Using VASP 6.6.1 at the rev-vdW-DF2 level, we obtain the formation energy and volume per atom of 12 crystals that contain hafnium, listed in the table. We compute the mean atomic mass from the formula rather than from the simulations.

| crystal | mean atomic mass (u) | formation energy (eV/atom) | volume per atom (Å³) |
|---|---|---|---|
| Y2HfB6 (R-3m) | 46.8 | −0.745 | 11.207 |
| HfTeSe (P6_3mc) | 128.4 | −0.926 | 27.653 |
| HfPtSe4 (C2/m) | 114.9 | −0.770 | 23.522 |
| HfTi2VSi8 (C222) | 45.8 | −0.504 | 14.253 |
| HfSn2Se4S2 (P3m1) | 88.4 | −0.727 | 24.703 |
| HfTeSe (P3m1) | 128.4 | −1.078 | 27.397 |
| HfSn2Se3S3 (Cm) | 83.2 | −0.751 | 24.592 |
| HfCl3 (P-31m) | 71.2 | −1.811 | 23.283 |
| MgHf2GeO6 (R3) | 55.0 | −2.984 | 12.311 |
| Hf2NbTe6 (P-31c) | 135.1 | −0.662 | 28.325 |
| HfWTeS3 (P3m1) | 97.7 | −0.909 | 21.061 |
| Hf3Ta3Ge2C4 (P3m1) | 106.0 | −0.049 | 17.224 |

The formation energy does not follow the volume per atom in any clear way across these crystals. The largest value of the formation energy belongs to Hf3Ta3Ge2C4 (−0.049 eV/atom) and the smallest to MgHf2GeO6 (−2.984 eV/atom).